# The longitudinal speed of sound and bulk modulus of crystals of space group Fm-3m

The values in the table are the longitudinal speed of sound and bulk modulus of 6 crystals of space group Fm-3m, each calculated with LDA in CP2K 2026.2.

<table>
<tr><th>crystal</th><th>longitudinal speed of sound (km/s)</th><th>bulk modulus (GPa)</th></tr>
<tr><td>Ca3Al</td><td>4.9</td><td>28.5</td></tr>
<tr><td>Rb2BiAsO6</td><td>5.1</td><td>74.0</td></tr>
<tr><td>Ca6SnBiN2</td><td>5.2</td><td>60.7</td></tr>
<tr><td>Ca6BiSbN2</td><td>5.5</td><td>62.4</td></tr>
<tr><td>Ca6PbBiN2</td><td>4.9</td><td>59.6</td></tr>
<tr><td>Sc6TlSnB2</td><td>5.8</td><td>90.0</td></tr>
</table>

Broadly, the crystals with the higher longitudinal speeds of sound were also those with the higher bulk moduli. One exception was Ca6SnBiN2 compared with Rb2BiAsO6. Its longitudinal speed of sound was higher, at 5.2 km/s versus 5.1 km/s, but its bulk modulus, at 60.7 GPa, was lower than the 74.0 GPa of Rb2BiAsO6.